The table gives mean nearest-neighbour distance and density for 10 crystals that contain germanium, calculated with PET-OMat-S in UPET.

\begin{tabular}{lrr}
\hline
crystal & mean nearest-neighbour distance (Å) & density (g/cm³) \\
\hline
EuCoGe3 (I4mm) & 2.48 & 7.64 \\
Li2GeTeO6 (R3) & 1.93 & 5.27 \\
Sc2GeTe2Se2 (I-4m2) & 2.80 & 5.08 \\
Ge2Sn3 (R-3m) & 2.71 & 5.25 \\
Ag3Ge (Cu3Au type) & 2.94 & 9.18 \\
GeC (R-3m) & 1.79 & 5.59 \\
Si4Ge4Sn3Pb (Cm) & 2.50 & 4.99 \\
SiGeSn2 (Fmm2) & 2.63 & 6.02 \\
ZrHfSiGeO8 (I-4m2) & 1.77 & 5.99 \\
ZnGeN2 (Ima2) & 1.87 & 4.98 \\
\hline
\end{tabular}

At the top of the range in mean nearest-neighbour distance stands Ag3Ge, with 2.94 Å. At the bottom stands ZrHfSiGeO8, with 1.77 Å. There is no clear relation between the mean nearest-neighbour distance and the density in this table. EuCoGe3 and Si4Ge4Sn3Pb have nearly the same mean nearest-neighbour distance (2.48 Å and 2.50 Å) but clearly different density: 7.64 g/cm³ against 4.99 g/cm³.